### Computed volume per atom and density of selected crystals of space group Pa-3

Table contents: volume per atom and density of 8 crystals of space group Pa-3, from r2SCAN+D3(BJ) calculations performed with GPAW. Mean atomic masses are derived from the formulae and do not result from the calculations.

| crystal | mean atomic mass (u) | volume per atom (Å³) | density (g/cm³) |
|---|---|---|---|
| HfTe2 | 144.56 | 29.28 | 8.198 |
| TiTe2 | 101.02 | 26.92 | 6.232 |
| GaAs | 72.32 | 20.82 | 5.769 |
| TiSe2 | 68.60 | 20.58 | 5.535 |
| SiSe2 | 62.01 | 19.15 | 5.378 |
| MgSe2 | 60.75 | 22.12 | 4.560 |
| GeS2 | 45.58 | 17.53 | 4.318 |
| P | 30.97 | 34.54 | 1.489 |

The data give no consistent trend linking volume per atom to mean atomic mass. For the subset of 3 crystals that contain selenium, the mean volume per atom is 20.62 Å³. For the remaining crystals it is 25.82 Å³. The volume per atom ranges from 17.53 Å³ for GeS2 to 34.54 Å³ for P.